Lattice parameter a, density of states near the Fermi level and longitudinal speed of sound of crystals with the Heusler structure

We report the lattice parameter a, density of states near the Fermi level and longitudinal speed of sound of 7 crystals with the Heusler structure. The values were obtained from PBEsol calculations in VASP.

```
crystal  a (Å)  DOS within 0.2 eV of the Fermi level (states/eV per atom)  longitudinal speed of sound (km/s)
HfZnCu2   6.09                                                      0.324                                 4.4
MgNi2Sn   6.09                                                      0.489                                 5.1
ScInNi2   6.19                                                      0.604                                 5.2
YPd2Pb    6.78                                                      0.507                                 3.7
V2RuW     6.02                                                      0.550                                 6.1
HfAlCu2   6.13                                                      0.300                                 4.8
TiMnRh2   6.06                                                      0.333                                 5.9
```

Across the table, the longitudinal speed of sound spans from 3.7 km/s for YPd2Pb up to 6.1 km/s for V2RuW. Crystals with a higher longitudinal speed of sound tend to have a smaller lattice parameter a. A departure from this pattern appears for ScInNi2 and HfZnCu2. The longitudinal speed of sound is higher for ScInNi2 (5.2 km/s) than for HfZnCu2 (4.4 km/s), yet the lattice parameter a is larger for ScInNi2 (6.19 Å) than for HfZnCu2 (6.09 Å).